In this example, GPAW and r2SCAN were used to calculate the elastic constant C44 and elastic constant C11 for 9 crystals that contain cadmium, and the results are collected in the table below. Only the mean atomic mass is not calculated here. It is simply derived from the formula of each crystal.

```
crystal            C44 (GPa)  mean atomic mass (u)  C11 (GPa)
CdO (zinc blende)       28.4                    64      116.3
NaCd (CsCl type)        18.6                    68       18.8
Cd2HgTe2S (P3m1)        12.6                   119       68.0
Li6CdCl8 (Fm-3m)        22.2                    29       52.8
Cd3HgSeS3 (P3m1)        13.3                    89       80.1
In2CdSnP4 (I-42m)       45.0                    73       96.3
MgCdHgTe3 (P3m1)        12.0                   120       62.7
HgCdSe2 (P3m1)          11.6                   118       70.5
Cd2TeSe (R3m)           12.9                   108       70.0
```

A quick scan shows that the elastic constant C44 ranges from 11.6 GPa for HgCdSe2 up to 45.0 GPa for In2CdSnP4. As a general pattern, the elastic constant C44 tends to be lower where the mean atomic mass is higher. Some crystals may not follow it. Exceptions do occur, such as In2CdSnP4 compared with Li6CdCl8. With 73 u against 29 u, In2CdSnP4 has the higher mean atomic mass, but its elastic constant C44 (45.0 GPa) is higher than that of Li6CdCl8 (22.2 GPa). Here is another way to group the data. Taking only the 4 crystals that contain mercury, the mean elastic constant C44 is 12.4 GPa. All the others give 25.4 GPa.